The table lists the density, mean nearest-neighbour distance and formation energy of 9 crystals of two elements, calculated with SevenNet-l3i5+D3(BJ) in SevenNet 0.13.0.

```
crystal          density (g/cm³)  mean nearest-neighbour distance (Å)  formation energy (eV/atom)
SiO2 (P6_222)              2.402                                 1.62                     -2.8085
GaSe (P6_3/mmc)            5.021                                 2.46                     -0.5621
H2O (P4_2nm)               1.615                                 0.99                     -1.0272
BaH2 (fluorite)            3.688                                 2.73                     -0.5534
CoGe (P2_13)               9.071                                 2.37                     -0.3253
As2Se3 (P2_1/c)            5.368                                 2.46                     -0.0999
ScN (P6_3/mmc)             3.711                                 2.13                     -1.9224
CO2 (P6_222)               2.928                                 1.40                     -0.6310
ZrF4 (Ccce)                4.429                                 2.14                     -3.6552
```

The density and the mean nearest-neighbour distance mostly rise together: crystals with a higher density usually show a larger mean nearest-neighbour distance. The tendency does not hold for CoGe and BaH2. Although CoGe has a higher density (9.071 g/cm³, compared with 3.688 g/cm³), its mean nearest-neighbour distance is smaller: 2.37 Å against 2.73 Å. The mean nearest-neighbour distance ranges from 0.99 Å for H2O to 2.73 Å for BaH2.